# Calculated formation energy, maximum zone-centre phonon frequency without LO shift, density of states near the Fermi level and Debye temperature of crystals of three elements

The table below lists the formation energy, maximum zone-centre phonon frequency without LO shift, density of states near the Fermi level and Debye temperature of 9 crystals of three elements. All values were calculated with PBEsol in SIESTA.

| crystal | structure | formation energy (eV/atom) | max. phonon at Γ, no LO shift (cm⁻¹) | DOS within 0.2 eV of the Fermi level (states/eV per atom) | elastic Debye temperature (K) |
|---|---|---|---|---|---|
| BaWO3 | cubic perovskite | -2.59 | 592.6 | 0.331 | 469.0 |
| LiCuPd | Imma | -0.16 | 350.5 | 0.324 | 368.0 |
| LiCuPt | Imma | -0.25 | 350.1 | 0.366 | 328.0 |
| LiCuAg | Imma | 0.01 | 348.1 | 0.299 | 319.1 |
| CaCuSe2 | P4/mmm | -0.90 | 248.7 | 0.385 | 220.5 |
| BaHg2P2 | P-3m1 | -0.57 | 243.8 | 0.061 | 200.7 |
| Zr2CoCu | Pm | -0.24 | 237.0 | 0.897 | 250.5 |
| NiAg5Sn2 | Pmm2 | 0.02 | 191.8 | 0.357 | 234.8 |
| Cd2SnSe3 | P-3m1 | -0.53 | 171.8 | 0.089 | 247.4 |

The highest Debye temperature in the table belongs to BaWO3, at 469.0 K. At the other end, BaHg2P2 has the lowest Debye temperature, at 200.7 K. Crystals with a higher Debye temperature tend to have a higher maximum zone-centre phonon frequency without LO shift as well, though the trend has exceptions. A case that breaks the pattern is Cd2SnSe3. Its Debye temperature of 247.4 K is higher than the 200.7 K of BaHg2P2, and yet its maximum zone-centre phonon frequency without LO shift, at 171.8 cm⁻¹, is lower than the 243.8 cm⁻¹ of BaHg2P2.